The following table gives density and density of states near the Fermi level for 12 crystals of four elements. The values were obtained from PBE+D3(BJ) calculations performed with VASP.

```json
[
  {"crystal": "AlInTeSe2", "structure": "Cm", "density (g/cm³)": 5.6, "DOS within 0.2 eV of the Fermi level (states/eV per atom)": 0.14},
  {"crystal": "TiNbSnS6", "structure": "P3m1", "density (g/cm³)": 4.2, "DOS within 0.2 eV of the Fermi level (states/eV per atom)": 0.30},
  {"crystal": "NbW2SeS5", "structure": "Cm", "density (g/cm³)": 7.2, "DOS within 0.2 eV of the Fermi level (states/eV per atom)": 0.34},
  {"crystal": "MgCuBr3Cl", "structure": "Cm", "density (g/cm³)": 4.2, "DOS within 0.2 eV of the Fermi level (states/eV per atom)": 0.43},
  {"crystal": "TaMoSe2S2", "structure": "P-6m2", "density (g/cm³)": 7.2, "DOS within 0.2 eV of the Fermi level (states/eV per atom)": 0.45},
  {"crystal": "ZnAg2SiO4", "structure": "P-3m1", "density (g/cm³)": 6.2, "DOS within 0.2 eV of the Fermi level (states/eV per atom)": 0.47},
  {"crystal": "VTeBrCl", "structure": "Imm2", "density (g/cm³)": 4.9, "DOS within 0.2 eV of the Fermi level (states/eV per atom)": 0.54},
  {"crystal": "TaSbP2Cl2", "structure": "P-6m2", "density (g/cm³)": 5.2, "DOS within 0.2 eV of the Fermi level (states/eV per atom)": 0.60},
  {"crystal": "NbAlBi2Cl2", "structure": "P2/m", "density (g/cm³)": 6.9, "DOS within 0.2 eV of the Fermi level (states/eV per atom)": 0.64},
  {"crystal": "TaNbSe2S2", "structure": "P-6m2", "density (g/cm³)": 6.9, "DOS within 0.2 eV of the Fermi level (states/eV per atom)": 0.86},
  {"crystal": "YTaTe2Se2", "structure": "P-6m2", "density (g/cm³)": 7.2, "DOS within 0.2 eV of the Fermi level (states/eV per atom)": 0.91},
  {"crystal": "Na2Ga2Se3S", "structure": "P3m1", "density (g/cm³)": 3.7, "DOS within 0.2 eV of the Fermi level (states/eV per atom)": 0.98}
]
```

The 4 crystals that contain tantalum have a mean density of 6.6 g/cm³, compared with 5.4 g/cm³ for the rest. No clear relation between density of states near the Fermi level and density is evident in this table.